**A table of bulk modulus and isotopically pure lattice thermal conductivity at 300 K for crystals that contain sulfur**

Here we look at 9 crystals that contain sulfur. For each one, r2SCAN calculations in the unnamed plane-wave code gave the bulk modulus and isotopically pure lattice thermal conductivity at 300 K shown in the table.

```
crystal    structure  bulk modulus (GPa)  lattice thermal conductivity at 300 K, single isotopes (W/(m K))
SnS2           Fd-3m               45.00                                                              6.60
CuInS2         P-4m2               74.30                                                             10.10
ZnS         wurtzite               78.25                                                             42.28
ZnCdSeS         Pmm2               62.92                                                              9.75
MgHg4S5        I-4m2               58.66                                                              1.07
CdHgSeS         Pmm2               54.87                                                              1.18
MgCdSeS         Pmm2               54.88                                                              9.77
Cd2HgS3         P3m1               59.94                                                              2.29
Cu2ZnSnS4      I-42m               77.45                                                              9.92
```

As a rule, the higher the isotopically pure lattice thermal conductivity at 300 K, the higher the bulk modulus, though not without exceptions. One pair that goes against it is SnS2 (isotopically pure lattice thermal conductivity at 300 K 6.60 W/(m K), bulk modulus 45.00 GPa) and MgHg4S5 (isotopically pure lattice thermal conductivity at 300 K 1.07 W/(m K), bulk modulus 58.66 GPa). SnS2 has the higher isotopically pure lattice thermal conductivity at 300 K, yet its bulk modulus is lower. Among these crystals, MgHg4S5 has the lowest isotopically pure lattice thermal conductivity at 300 K (1.07 W/(m K)) and ZnS the highest (42.28 W/(m K)). Take the 3 crystals that contain zinc. Their mean isotopically pure lattice thermal conductivity at 300 K is 20.65 W/(m K), against 5.17 W/(m K) for the others.